The table lists the lattice parameter a and density of states near the Fermi level of 10 crystals of space group R3m, as calculated with rev-vdW-DF2 in VASP. The mean atomic mass is not a calculated result but follows from the formula.

| crystal | a (Å) | DOS within 0.2 eV of the Fermi level (states/eV per atom) | mean atomic mass (u) |
|---|---|---|---|
| ScGaGeTe4 | 4.0753 | 0.42 | 99.67 |
| In2PbTe2S2 | 3.8825 | 0.61 | 108.02 |
| Al2TeSe2 | 3.7722 | 0.21 | 67.90 |
| NiSnS3 | 3.5732 | 0.50 | 54.72 |
| Sn3C2 | 3.5092 | 0.20 | 76.03 |
| GaB4As5 | 3.5076 | 0.07 | 48.76 |
| BaRuN2 | 3.4441 | 0.57 | 66.60 |
| TiS2 | 3.3259 | 0.67 | 37.33 |
| Si5SnC4 | 3.0821 | 0.20 | 30.72 |
| TaSi4Ge3C2 | 3.0595 | 0.35 | 53.52 |

For these crystals, the mean atomic mass shows no clear dependence on the density of states near the Fermi level. For the 3 crystals that contain sulfur, the density of states near the Fermi level averages 0.59 states/eV per atom. The remaining crystals average 0.29 states/eV per atom. A density of states near the Fermi level of 0.67 states/eV per atom is calculated for TiS2, the highest value in the table. The lowest, 0.07 states/eV per atom, belongs to GaB4As5.